## Films that contain iron and their calculated net spin moment per atom, mean nearest-neighbour distance and density of states near the Fermi level

For 19 films that contain iron, the net spin moment per atom, mean nearest-neighbour distance and density of states near the Fermi level were obtained from PBEsol calculations in VASP 6.6.1 and are collected in the following table.

```
crystal         crystal structure                     film  net moment per atom (μB)  mean nearest-neighbour distance (Å)  DOS within 0.2 eV of the Fermi level (states/eV per atom)
FeB4(010)                    Pnnm                    7.9 Å                       0.1                               1.7396                                                       0.32
Fe2As(001)                 P4/nmm                    5.8 Å                       1.3                               2.4536                                                       0.74
FeNiB(010)                   Ima2                    7.5 Å                       0.8                               2.0320                                                       0.81
TlFeNiS2(100)               I-4m2                    3.7 Å                       0.5                               2.3142                                                       0.82
FeO(101)                 P4_2/mmc                    7.3 Å                       1.5                               1.8677                                                       0.83
FeB(001)                     Cmcm                    4.4 Å                       0.7                               1.9295                                                       0.86
FeNi(110)                       –  10 Å, Fe at the surface                       1.7                               2.4460                                                       0.87
Fe2Si(001)                 I4/mmm                   17.6 Å                       0.9                               2.3629                                                       0.89
Fe3Co(110)                 P4/mmm                    4.0 Å                       2.4                               2.3416                                                       1.01
FeCoNiPt(110)                Pmm2                    4.2 Å                       1.5                               2.4243                                                       1.04
FeTe2(001)                   Pnnm                    3.8 Å                       0.5                               2.3875                                                       1.04
AlFe2Co(110)               P4/mmm                    5.7 Å                       1.5                               2.3947                                                       1.09
Fe7Ni2(111)                     –   7 Å, Ni at the surface                       2.2                               2.3496                                                       1.13
FeCo(010)                    Cmme                    7.9 Å                       2.2                               2.3751                                                       1.14
Fe4Ni(110)                   I4/m                    8.9 Å                       2.3                               2.3998                                                       1.17
Fe2Ni3(111)                     –  10 Å, Fe at the surface                       1.4                               2.4484                                                       1.36
FeRu2Sn(110)              Heusler                    4.3 Å                       0.7                               2.5082                                                       1.43
FePt2Ru(110)                    –   8 Å, Ru at the surface                       0.8                               2.5881                                                       1.47
Fe2Co4Rh3(001)                  –  12 Å, Fe at the surface                       1.6                               2.4861                                                       1.59
```

- A higher density of states near the Fermi level is generally accompanied by a larger mean nearest-neighbour distance, although the trend is not strict.
- Contrary to this tendency, Fe7Ni2(111) has a higher density of states near the Fermi level than Fe2As(001) (1.13 states/eV per atom against 0.74 states/eV per atom), while its mean nearest-neighbour distance is smaller (2.3496 Å against 2.4536 Å).
- Averaged over the 3 crystals that contain boron, the density of states near the Fermi level is 0.66 states/eV per atom. For the rest of the table, the average is 1.10 states/eV per atom.
- A similar density of states near the Fermi level does not imply a similar mean nearest-neighbour distance, as shown by FeB(001) (0.86 states/eV per atom, 1.9295 Å) and FeNi(110) (0.87 states/eV per atom, 2.4460 Å).